For 12 point defects in crystals that contain germanium, we calculated the distance to the site's neighbours and change in volume per atom with PBEsol in VASP, and the results are collected below.

| crystal | crystal structure | defect | mean distance to neighbours (Å) | change in volume (%) |
|---|---|---|---|---|
| SiGe2SnO8 | C2/m | 6.25% Cl | 2.3726 | 10.786 |
| Co4Si3Ge | R3 | 6.25% Pt | 2.6163 | 2.017 |
| Mg4Si2GeSnN8 | P1 | Ga-doped, cell of 32 atoms | 1.9294 | 1.755 |
| W3Si5Ge | Cm | Ga-doped, cell of 27 atoms | 2.6511 | 0.588 |
| Ti2GeC | P6_3/mmc | 12.5% Al | 2.9073 | 0.450 |
| GePb2C | R3m | 14.3% N | 2.3999 | 0.435 |
| Si9Ge | R3m | Ga-doped, cell of 40 atoms | 2.4068 | 0.302 |
| MgTiAu2Ge2 | R3m | P-doped, cell of 24 atoms | 2.8876 | -0.016 |
| Nb3Ge | Pm-3n | As-doped, cell of 32 atoms | 2.8444 | -0.135 |
| Si2GeC | I-42d | As-doped, cell of 32 atoms | 2.3996 | -0.348 |
| GeTe | R3m | Bi-doped, +1% biaxial strain in the (0001) plane, cell of 32 atoms | 2.9540 | -0.760 |
| CaAg2GeO4 | I-42m | N-doped, cell of 32 atoms | 1.8318 | -1.213 |

The change in volume per atom is largest for SiGe2SnO8 with 6.25% Cl and smallest for N-doped CaAg2GeO4, at 10.786 % and -1.213 % respectively. Across these crystals, the change in volume per atom and the distance to the site's neighbours do not appear to be related in any obvious way.